Data: effective hole mass, minimum direct gap and effective electron mass of crystals that contain germanium

8 crystals that contain germanium, effective hole mass, minimum direct gap and effective electron mass. All values calculated with PBEsol in Quantum ESPRESSO.

```
crystal           hole mass (mₑ)  minimum direct gap (eV)  electron mass (mₑ)
Si4Ge (R3m)                 0.19                     1.22                0.27
Mg2SiGeN4 (Pc)              1.65                     3.63                0.30
Si2GeSnO8 (Cmm2)            1.38                     2.43                0.31
Si3Ge3N8 (P3)               1.40                     3.25                0.39
Hf3GeO8 (P2/m)              1.87                     2.50                0.53
Hf3GeO8 (Immm)              1.85                     2.22                0.54
TiGeO4 (Cmmm)               1.67                     1.25                0.55
Li4GeO4 (Cmcm)              1.90                     4.24                0.57
```

Of the crystals listed, Li4GeO4 has the largest effective electron mass and Si4Ge the smallest. In most cases, the larger the effective hole mass, the larger the effective electron mass. The tendency does not hold for Hf3GeO8 (P2/m) and TiGeO4. Although the effective hole mass of Hf3GeO8 (P2/m) (1.87 mₑ) is larger than that of TiGeO4 (1.67 mₑ), its effective electron mass (0.53 mₑ) is smaller than that of TiGeO4 (0.55 mₑ). For Mg2SiGeN4 and TiGeO4, effective hole mass is almost the same (1.65 mₑ, 1.67 mₑ), while effective electron mass is clearly not (0.30 mₑ, 0.55 mₑ). The mean effective electron mass is 0.32 mₑ among the 4 crystals that contain silicon and 0.55 mₑ among the others.